Minimum direct gaps in a set of crystals with the wurtzite structure

The minimum direct gaps tabulated here were calculated for 16 crystals with the wurtzite structure. The calculations used PBE0@PBE and were run in GPAW. Prior to these calculations, all structures had been relaxed using PBEsol. The mean atomic mass is not a calculated result but follows directly from the chemical formula.

| crystal | minimum direct gap (eV) | mean atomic mass (u) |
|---|---|---|
| BN | 10.703 | 12 |
| LiF | 10.642 | 13 |
| BeS | 6.973 | 21 |
| LiBr | 6.878 | 43 |
| AlN | 6.181 | 20 |
| MgS | 5.191 | 28 |
| BP | 4.266 | 21 |
| MgSe | 4.255 | 52 |
| AlP | 3.884 | 29 |
| BAs | 3.651 | 43 |
| AlAs | 3.142 | 51 |
| CdS | 2.868 | 72 |
| CdSe | 2.181 | 96 |
| InP | 2.036 | 73 |
| SiGe | 1.695 | 50 |
| SiSn | 1.361 | 73 |

In terms of minimum direct gap, BN (10.703 eV) and SiSn (1.361 eV) mark the two ends of the range. The minimum direct gap and the mean atomic mass broadly move in opposite directions: entries whose minimum direct gap is larger mostly have a mean atomic mass that is lower.

An exception is LiBr compared with BP: although the minimum direct gap of LiBr is larger (6.878 eV against 4.266 eV), its mean atomic mass is higher (43 u against 21 u). Moving down the group within the series BN 10.703 eV, BP 4.266 eV, BAs 3.651 eV, the minimum direct gap goes down each time.